Calculated distance to the site's neighbours and maximum atomic spin moment of lead-doped crystals that contain oxygen

Each row holds one of 11 lead-doped crystals that contain oxygen. The columns give the distance to the site's neighbours and maximum atomic spin moment, calculated with PBE in VASP.

```
crystal     crystal structure                      defect  mean distance to neighbours (Å)  max. spin moment of an atom (μB)
AlGaO3                    R3c  Pb-doped, cell of 40 atoms                             2.30                             0.240
Ba3ZrRu2O9           P6_3/mmc  Pb-doped, cell of 30 atoms                             2.94                             0.645
Li2TaNbO6                  R3  Pb-doped, cell of 40 atoms                             2.53                             0.218
CrAgO2                   R-3m  Pb-doped, cell of 28 atoms                             2.33                             2.762
AlGa3O6                    R3  Pb-doped, cell of 40 atoms                             2.28                             0.231
VInB2O6                   R-3  Pb-doped, cell of 40 atoms                             2.44                             1.591
LiVNiO4                  Cmcm  Pb-doped, cell of 28 atoms                             2.40                             1.447
LaYAl2O6                 Imm2  Pb-doped, cell of 40 atoms                             2.24                             0.279
AlInCu2O4                C2/m  Pb-doped, cell of 32 atoms                             2.44                             0.071
VAlO4                  P6_3mc  Pb-doped, cell of 36 atoms                             2.20                             0.219
AlInO3                    R32  Pb-doped, cell of 40 atoms                             2.35                             0.214
```

Among these crystals, the distance to the site's neighbours is largest for Pb-doped Ba3ZrRu2O9 (2.94 Å). It is smallest for Pb-doped VAlO4 (2.20 Å). No clear link between the maximum atomic spin moment and the distance to the site's neighbours appears in these data. The mean distance to the site's neighbours is 2.30 Å for the 6 crystals that contain aluminium. It is 2.53 Å for the remaining crystals.